Table of mean nearest-neighbour distance, lattice parameter b and density, crystals of space group Cmmm that contain carbon

Set: 12 crystals of space group Cmmm that contain carbon. Quantities: mean nearest-neighbour distance, lattice parameter b and density. Source: PBE calculations in CP2K 2026.2. Mean atomic mass is a property of the formula, not an output of the calculations.

| crystal | mean atomic mass (u) | mean nearest-neighbour distance (Å) | b (Å) | density (g/cm³) |
|---|---|---|---|---|
| TiTa3C4 | 79.85 | 2.2094 | 8.8542 | 12.224 |
| Hf4CN3 | 96.00 | 2.2671 | 9.1047 | 13.492 |
| Ta3AlC4 | 77.23 | 2.1952 | 8.8425 | 11.949 |
| Ti4CN3 | 30.69 | 2.1272 | 8.5490 | 5.226 |
| TiCO4 | 20.65 | 1.7481 | 6.2911 | 4.003 |
| Zr4CN3 | 52.37 | 2.3121 | 9.2798 | 6.956 |
| TiTa2NbC4 | 68.84 | 2.2076 | 8.8857 | 10.445 |
| Ti2Ta2CN | 80.61 | 2.1029 | 7.2174 | 10.100 |
| TiTaC | 80.28 | 2.1336 | 7.2586 | 9.805 |
| PbC3O8 | 30.94 | 1.5985 | 6.2858 | 4.910 |
| Ta3NbC4 | 85.47 | 2.2218 | 8.9176 | 12.785 |
| Nb4CN3 | 53.21 | 2.1990 | 8.9114 | 7.985 |

Of all entries, Zr4CN3 shows the largest lattice parameter b, 9.2798 Å. At the other end is PbC3O8, with 6.2858 Å. A larger mean nearest-neighbour distance usually goes with a larger lattice parameter b in this table.

Compare TiTa3C4 and Nb4CN3. TiTa3C4 has the larger mean nearest-neighbour distance, 2.2094 Å against 2.1990 Å. Its lattice parameter b, 8.8542 Å, is still smaller than the 8.9114 Å of Nb4CN3. Ti4CN3 8.5490 Å, Zr4CN3 9.2798 Å, Hf4CN3 9.1047 Å. Here one element moves down its group, but the lattice parameter b neither rises nor falls all the way. Volumes from PBE are usually slightly too large. So the densities are usually slightly too low.